Computed surface energy, mean nearest-neighbour distance and work function of films with (001) faces that contain silicon

This table collects calculated surface energy, mean nearest-neighbour distance and work function for 9 films with (001) faces that contain silicon. The method throughout is PBEsol, and the program is GPAW.

| crystal | crystal structure | film | surface energy (J/m²) | mean nearest-neighbour distance (Å) | work function (eV) |
|---|---|---|---|---|---|
| W2MoSi6(001) | C222 | 6.6 Å | 2.331 | 2.5175 | 4.4 |
| BaSi(001) | Cmcm | 16.4 Å | 0.603 | 2.8790 | 2.5 |
| Si(001) | I4_1/amd | 7.2 Å | 1.191 | 2.4403 | 4.5 |
| W3Si5Ge(001) | C2 | 6.6 Å | 2.269 | 2.5209 | 4.4 |
| Ta3Si2Ge4(001) | C2 | 20.0 Å | 2.270 | 2.5994 | 4.4 |
| MoSi2(001) | I4/mmm | 11.7 Å | 2.619 | 2.5453 | 4.5 |
| W3Si4Ge2(001) | C2/m | 13.5 Å | 2.923 | 2.5608 | 4.2 |
| Ti2SiGe3(001) | P2/c | 8.7 Å | 1.808 | 2.5611 | 4.0 |
| CoNi2Si6(001) | Immm | 5.7 Å | 1.720 | 2.3052 | 5.0 |

As a rule, crystals with a larger mean nearest-neighbour distance have a smaller work function, though the tendency is not strict. Ta3Si2Ge4(001) and W3Si4Ge2(001) show an exception. The mean nearest-neighbour distance is larger for Ta3Si2Ge4(001) (2.5994 Å, against 2.5608 Å for W3Si4Ge2(001)), yet the work function of Ta3Si2Ge4(001) is larger: 4.4 eV against 4.2 eV.